### Bulk modulus, minimum optical phonon frequency and density of states near the Fermi level for a set of crystals of space group P4mm

Calculations with PBE, performed in VASP, provide the bulk modulus, minimum optical phonon frequency and density of states near the Fermi level of the 6 crystals of space group P4mm gathered in the following table. The mean atomic mass simply reflects the formula of each crystal and is not a calculated result.

<table>
<tr><th>crystal</th><th>bulk modulus (GPa)</th><th>min. optical phonon at Γ (cm⁻¹)</th><th>mean atomic mass (u)</th><th>DOS within 0.2 eV of the Fermi level (states/eV per atom)</th></tr>
<tr><td>MnAlCoCu</td><td>141.5</td><td>168.1</td><td>51</td><td>0.46</td></tr>
<tr><td>Ti2ZnPd</td><td>131.5</td><td>146.6</td><td>67</td><td>0.68</td></tr>
<tr><td>ZnAl3FeNi3</td><td>161.3</td><td>114.1</td><td>47</td><td>0.59</td></tr>
<tr><td>Al3NiRhIr</td><td>193.2</td><td>100.0</td><td>72</td><td>0.44</td></tr>
<tr><td>AlNiAgPt</td><td>146.0</td><td>99.1</td><td>97</td><td>0.45</td></tr>
<tr><td>MnCoPdPt</td><td>133.6</td><td>96.6</td><td>104</td><td>1.31</td></tr>
</table>

- The highest density of states near the Fermi level in the table belongs to MnCoPdPt (1.31 states/eV per atom), and the lowest to Al3NiRhIr (0.44 states/eV per atom).
- On the whole, the density of states near the Fermi level is lower where the bulk modulus is higher, although the trend is not strict.
- Among the departures from this tendency is ZnAl3FeNi3. Its bulk modulus of 161.3 GPa exceeds the 141.5 GPa of MnAlCoCu, whereas its density of states near the Fermi level (0.59 states/eV per atom) is higher than the 0.46 states/eV per atom found for MnAlCoCu.

Calculations of this kind do not show whether all of these crystals can be made, and some of them exist only on paper.